Minimum direct gaps for crystals that contain cadmium

The table lists 12 crystals that contain cadmium with their minimum direct gaps, calculated with PBE+D3 in SIESTA. The calculations used structures previously relaxed with PBEsol. Unlike the other columns, the mean atomic mass is fixed by the formula.

```
crystal            mean atomic mass (u)  minimum direct gap (eV)
Mg4CdO5 (Immm)                     29.0                    2.816
ZnCdSi2O6 (Cm)                     33.0                    1.415
Mg2ZnCdO4 (P-4m2)                  36.3                    1.469
MgGa4CdO8 (F-43m)                  38.8                    2.378
AlInCdO4 (R3m)                     45.5                    1.141
In2Cd3GeO8 (Cm)                    54.8                    0.555
CdSnO3 (R32)                       55.8                    0.662
Cd2HgF6 (Immm)                     59.9                    2.250
MgCdTeS (P3m1)                     74.1                    0.778
ZnCd3Se2S2 (R3m)                   78.1                    0.832
MgCd4Se4S (Imm2)                   82.2                    1.103
CdTe (P3_121)                     120.0                    0.356
```

The largest minimum direct gap in the table is found for Mg4CdO5 (2.816 eV), the smallest for CdTe (0.356 eV). Where the minimum direct gap is larger, the mean atomic mass is mostly lower. MgCd4Se4S and In2Cd3GeO8 run against this. MgCd4Se4S has the larger minimum direct gap (1.103 eV against 0.555 eV), but its mean atomic mass, 82.2 u, is higher than the 54.8 u of In2Cd3GeO8.